Crystals of three elements: density and mean nearest-neighbour distance

This table gives calculated values of density and mean nearest-neighbour distance for 7 crystals of three elements. The calculations were done with PBEsol in VASP. Bear in mind that the mean atomic mass needs no calculation of this kind, since it comes straight from the formula.

```
crystal            density (g/cm³)  mean nearest-neighbour distance (Å)  mean atomic mass (u)
MgAs2O6 (P-42_1m)              5.0                                1.799                    30
CaPd2As2 (P4/mmm)              7.1                                2.662                    81
CoNiSe3 (R-3)                  7.2                                2.331                    71
Zr2HfN4 (Imma)                 7.5                                2.117                    60
Al2CoOs (P4/mmm)              10.0                                2.535                    76
Hf2CN (C2/m)                  13.5                                2.246                    96
ZrTa2Au (Ama2)                14.8                                2.699                   163
```

The largest mean nearest-neighbour distance in this table is that of ZrTa2Au, 2.699 Å, while the smallest is that of MgAs2O6, 1.799 Å. There is a tendency here: the higher the mean atomic mass, the larger the mean nearest-neighbour distance. It does not hold for every pair. Compare Hf2CN with Al2CoOs. Although Hf2CN has the higher mean atomic mass of the two (96 u and 76 u), its mean nearest-neighbour distance of 2.246 Å is smaller than the 2.535 Å of Al2CoOs.